Below are formation energy, density and volume per atom for 11 crystals of space group I-4m2 that contain oxygen. These are calculated values, obtained with PBEsol in VASP. The atomic mass column is taken from the formula. It was not calculated.

```
crystal      mean atomic mass (u)  formation energy (eV/atom)  density (g/cm³)  volume per atom (Å³)
CsRbOs4O12                  65.07                     -1.2706             7.44                  14.5
TaVBi2O8                    64.82                     -2.0955             7.19                  15.0
ErSbO4                      58.84                     -2.2820             6.62                  14.8
KScAg4O4                    57.95                     -0.9357             6.34                  15.2
MgCd4O5                     55.39                     -1.3390             6.00                  15.3
La2Ti3PdO10                 42.99                     -2.9520             5.98                  11.9
BaCaCu4O4                   49.56                     -1.3768             5.56                  14.8
HfTiSi2O8                   34.21                     -3.1036             5.56                  10.2
LaV2BiO8                    48.15                     -2.5814             5.47                  14.6
Li2CoCuO4                   25.04                     -1.3027             5.10                   8.2
InSi2PO8                    27.50                     -1.7586             4.71                   9.7
```

The density and the mean atomic mass tend to increase together in this table. The tendency does not hold for La2Ti3PdO10 and BaCaCu4O4. Here La2Ti3PdO10 has the higher density, 5.98 g/cm³ against 5.56 g/cm³, but a lower mean atomic mass, 42.99 u against 49.56 u. The volume per atom of BaCaCu4O4 is 14.8 Å³, against 11.9 Å³ for La2Ti3PdO10. This explains why BaCaCu4O4 is less dense despite its heavier atoms. Density is mean atomic mass over volume per atom. CsRbOs4O12 and InSi2PO8 mark the two ends of the density range. The value is 7.44 g/cm³ for CsRbOs4O12 and 4.71 g/cm³ for InSi2PO8.